## Results for crystals that contain barium: effective hole mass and minimum direct gap

Below are calculated effective hole mass and minimum direct gap for 9 crystals that contain barium. The values come from PBEsol calculations run in GPAW. Geometries were taken from a prior relaxation with PBE. The mean atomic mass follows directly from the composition and is not a calculated quantity.

| crystal | structure | mean atomic mass (u) | hole mass (mₑ) | minimum direct gap (eV) |
|---|---|---|---|---|
| BaCd2P2 | P-3m1 | 84.8 | 0.14 | 0.6 |
| Ba2NaLiSb2 | P-62m | 91.4 | 0.22 | 0.7 |
| Ba2NaLiAs2 | P-62m | 75.7 | 0.24 | 0.6 |
| Ba2NaLiP2 | P-62m | 61.1 | 0.30 | 0.7 |
| BaBeS4 | P2_1/c | 45.8 | 0.41 | 0.8 |
| BaLi2Se2 | I4/mmm | 61.8 | 0.56 | 1.6 |
| BaSnO2 | R3m | 72.0 | 1.11 | 2.3 |
| BaCaYPO6 | F-43m | 39.3 | 1.39 | 4.3 |
| BaTiO3 | R3m | 46.6 | 1.54 | 3.0 |

Where the minimum direct gap is larger, the effective hole mass is usually larger too. Compare Ba2NaLiSb2 and Ba2NaLiAs2: minimum direct gap 0.7 eV and 0.6 eV, effective hole mass 0.22 mₑ and 0.24 mₑ. Despite the larger minimum direct gap, Ba2NaLiSb2 has the smaller effective hole mass. Averaged over the 3 crystals that contain oxygen, the effective hole mass is 1.35 mₑ, against 0.31 mₑ for the rest. BaTiO3 marks the upper end of the effective hole mass range with 1.54 mₑ, and BaCd2P2 the lower end with 0.14 mₑ. Replacing one element by the next one down its group lowers the effective hole mass each time: Ba2NaLiP2 0.30 mₑ, Ba2NaLiAs2 0.24 mₑ, Ba2NaLiSb2 0.22 mₑ.